**Calculated transverse speed of sound and shear modulus for crystals that contain manganese**

The table lists the transverse speed of sound and shear modulus of 17 crystals that contain manganese, calculated with PET-OMat-S in UPET 0.3.1.

```
crystal,transverse speed of sound (km/s),shear modulus (GPa)
Mg2MnB6 (C2/m),6.6,155
MnCoB2 (Amm2),4.3,130
Mn3FeCo4B4 (Amm2),4.0,126
MnFeNi3Ir3 (P-4m2),2.8,110
Mn2CoNi (Pmm2),3.3,97
MnFeNiPt5 (Immm),2.3,90
MnFe2 (Fmmm),3.1,79
TiMnCo4Sn2 (P4/mmm),3.0,76
MnPd2Ru (Pmmm),2.5,66
MnAs2O6 (P-31m),3.6,65
MnIn2FeO6 (P-6m2),3.2,62
Mn2Pt (Immm),2.3,61
Mn5Mo3 (P4/mmm),2.6,59
MnFeCoPd (Pmmm),2.6,59
MnPd3 (Cu3Au type),2.2,49
Mn5Ga3 (P6_3/mcm),2.4,41
Mn3CdTe4 (P-43m),1.6,12
```

In this set, the shear modulus is highest for Mg2MnB6 (155 GPa) and lowest for Mn3CdTe4 (12 GPa). As the transverse speed of sound rises, the shear modulus mostly rises too, though not in every case. Despite a transverse speed of sound of 3.6 km/s, higher than the 2.8 km/s of MnFeNi3Ir3, MnAs2O6 has a shear modulus of 65 GPa, which is lower than the 110 GPa of MnFeNi3Ir3. For the 3 crystals that contain boron, the mean shear modulus is 137 GPa, compared with 66 GPa for all other entries.